Using MACE-MPA-0 in MACE, we calculated the elastic constant C33 and elastic constant C13 of 7 crystals that contain strontium, and the results are collected in the table below. The mean atomic mass needs no calculation of this kind, as it follows from the formula alone.

| crystal | structure | C33 (GPa) | C13 (GPa) | mean atomic mass (u) |
|---|---|---|---|---|
| SrZnS2 | R-3m | 106.2 | 41.0 | 54.28 |
| SrGe2PbO6 | P4/mmm | 242.4 | 118.9 | 53.61 |
| SrGeCO | P3m1 | 73.0 | 48.6 | 47.06 |
| K5Sr2P3 | Fmmm | 33.4 | 11.0 | 46.37 |
| Sr3Fe2CuO6 | P4/mmm | 140.3 | 31.5 | 44.51 |
| Sr2TiMnO6 | P4/mmm | 253.6 | 80.9 | 37.40 |
| Sr2Li2Mg2O5 | P-3m1 | 204.2 | 55.9 | 28.88 |

For elastic constant C33, Sr2TiMnO6 sits at the upper end of the table with 253.6 GPa and K5Sr2P3 at the lower end with 33.4 GPa. Where the elastic constant C13 is higher, the elastic constant C33 is usually higher as well. The trend is not without exceptions. The elastic constant C13 of SrGeCO is higher than that of Sr3Fe2CuO6, 48.6 GPa compared with 31.5 GPa, but the elastic constant C33 of SrGeCO is lower: 73.0 GPa against 140.3 GPa.